Computed maximum zone-centre phonon frequency without LO shift and minimum optical phonon frequency of crystals that contain oxygen

For 7 crystals that contain oxygen, the maximum zone-centre phonon frequency without LO shift and minimum optical phonon frequency were computed at the PET-OMat-S level with UPET. The values are given in the table. The column for mean atomic mass followed from the composition alone and did not depend on the calculations.

| crystal | max. phonon at Γ, no LO shift (cm⁻¹) | mean atomic mass (u) | min. optical phonon at Γ (cm⁻¹) |
|---|---|---|---|
| MgAl4CoO8 (F-43m) | 738.3 | 22.8 | 209.79 |
| CO2 (P4_12_12) | 1224.6 | 14.7 | 158.28 |
| MnCd3O4 (Pm-3m) | 389.4 | 57.0 | 88.34 |
| MnPbO4 (Cmmm) | 632.4 | 54.4 | 24.46 |
| SrZrTiPbO6 (F-43m) | 805.3 | 53.0 | -132.05 |
| LaRu2BiO6 (R32) | 544.8 | 64.6 | -148.07 |
| WGeO4 (P4/mmm) | 583.0 | 53.4 | -171.23 |

The extremes of the maximum zone-centre phonon frequency without LO shift were 1224.6 cm⁻¹ for CO2 and 389.4 cm⁻¹ for MnCd3O4. The data showed a general tendency for the maximum zone-centre phonon frequency without LO shift to be lower where the mean atomic mass was higher. Against this tendency, the mean atomic mass of MnPbO4 (54.4 u) exceeded that of WGeO4 (53.4 u), while the maximum zone-centre phonon frequency without LO shift of MnPbO4, at 632.4 cm⁻¹, was higher than that of WGeO4, at 583.0 cm⁻¹. Where a negative frequency appeared in the table, it represented an imaginary mode, and the corresponding structure was therefore taken as not stable in this form.